We collect here the surface energy and minimum direct gap of 9 films that contain oxygen. Each value was computed with PBEsol using GPAW 26.7.0.

\begin{tabular}{lrrrr}
\hline
crystal & crystal structure & film & surface energy (J/m²) & minimum direct gap (eV) \\
\hline
Ag2O3(010) & Fdd2 & 9.6 Å & 1.2 & 0.3 \\
HfO2(010) & P2\_1/c & 7.8 Å & 2.7 & 1.9 \\
BaZnSO(100) & Cmcm & 5.9 Å & 0.8 & 2.0 \\
SnSiO4(010) & P2\_1/c & 6.8 Å & 1.2 & 2.0 \\
LaLuO3(11-20) & P3m1 & 3.7 Å & 1.0 & 3.0 \\
ZrHfO4(010) & Pmmn & 8.9 Å & 1.6 & 3.1 \\
GeO2(0001) & P3\_221 & 19.0 Å & 0.6 & 3.5 \\
YAsO4(110) & I4\_1/amd & 5.0 Å & 0.9 & 3.6 \\
MgWO4(110) & I4\_1/amd & 9.5 Å & 0.5 & 3.9 \\
\hline
\end{tabular}

HfO2(010) shows the highest surface energy in the table, with 2.7 J/m². MgWO4(110) lies at the other end, with 0.5 J/m². Where the surface energy is higher, the minimum direct gap is usually smaller. A counterexample is found in ZrHfO4(010) and BaZnSO(100). With 1.6 J/m² against 0.8 J/m², ZrHfO4(010) has the higher surface energy. With 3.1 eV against 2.0 eV, its minimum direct gap is still larger than that of BaZnSO(100).